The table below lists the substitution energy, distance to the site's neighbours and change in volume per atom of 13 mercury-doped crystals that contain antimony, all calculated with r2SCAN in VASP.

| crystal | crystal structure | defect | substitution energy (eV) | mean distance to neighbours (Å) | change in volume (%) |
|---|---|---|---|---|---|
| AlGa3SbAs3 | Amm2 | Hg-doped, cell of 32 atoms | 1.633 | 2.641 | 1.1 |
| Al6GaSbP6 | R3m | Hg-doped, cell of 42 atoms | 1.229 | 2.642 | 0.3 |
| Ga2SbAs | R3m | Hg-doped, cell of 28 atoms | 1.034 | 2.682 | 0.9 |
| GaSb | zinc blende | Hg-doped, cell of 32 atoms | 0.864 | 2.753 | 0.9 |
| Al3InSb3As | R3m | Hg-doped, cell of 32 atoms | 0.822 | 2.758 | -0.5 |
| Al2In3Sb3As2 | R3m | Hg-doped, cell of 30 atoms | 0.797 | 2.769 | 0.4 |
| In4Sb3As | P-43m | Hg-doped, cell of 32 atoms | 0.998 | 2.769 | -0.3 |
| Al2GaSb3 | P3m1 | Hg-doped, cell of 24 atoms | 1.176 | 2.774 | 1.0 |
| Al6InSb7 | R3m | Hg-doped, cell of 56 atoms | 0.903 | 2.774 | -0.2 |
| AlIn4Sb4As | R3m | Hg-doped, cell of 30 atoms | 1.007 | 2.780 | -0.5 |
| InSb | zinc blende | Hg-doped, cell of 32 atoms | 0.893 | 2.801 | -0.6 |
| AlSb | Pa-3 | Hg-doped, cell of 32 atoms | 0.747 | 2.832 | 0.4 |
| InAuSb2 | P3m1 | Hg-doped, cell of 36 atoms | -0.033 | 2.872 | 1.1 |

Hg-doped AlGa3SbAs3 (2.641 Å) and Hg-doped Al6GaSbP6 (2.642 Å) are close in distance to the site's neighbours, yet they stand well apart in change in volume per atom, at 1.1 % and 0.3 %. Knowing the distance to the site's neighbours of a crystal here tells us little about its change in volume per atom. Split the table into the 5 crystals that contain gallium and the rest. The mean change in volume per atom is 0.8 % in the first group and 0.0 % in the second. The defect energies are for neutral defects, with atoms exchanged with the pure elements.